# Films that contain titanium: ionisation energy and mean nearest-neighbour distance

This table gives 6 films that contain titanium and their ionisation energy and mean nearest-neighbour distance. All values come from PBEsol calculations run in Quantum ESPRESSO.

| crystal | crystal structure | film | ionisation energy (eV) | mean nearest-neighbour distance (Å) |
|---|---|---|---|---|
| TiC(110) | zinc blende | 10.0 Å | 3.644 | 1.98 |
| HfTiO4(100) | C2/m | 15.0 Å | 6.039 | 1.96 |
| ZrTiO4(110) | C2/m | 10.9 Å | 7.248 | 1.90 |
| SrCaTi2O6(100) | I-42m | 10.8 Å | 6.329 | 1.97 |
| TiO2(010) | Pbca | 9.2 Å | 7.924 | 1.84 |
| KTiSe2(11-20) | R3m | 3.7 Å | 3.513 | 2.70 |

Most crystals with a higher ionisation energy show a smaller mean nearest-neighbour distance. SrCaTi2O6(100) and HfTiO4(100) are an exception. SrCaTi2O6(100) has the higher ionisation energy (6.329 eV against 6.039 eV). Yet its mean nearest-neighbour distance is larger, at 1.97 Å against 1.96 Å.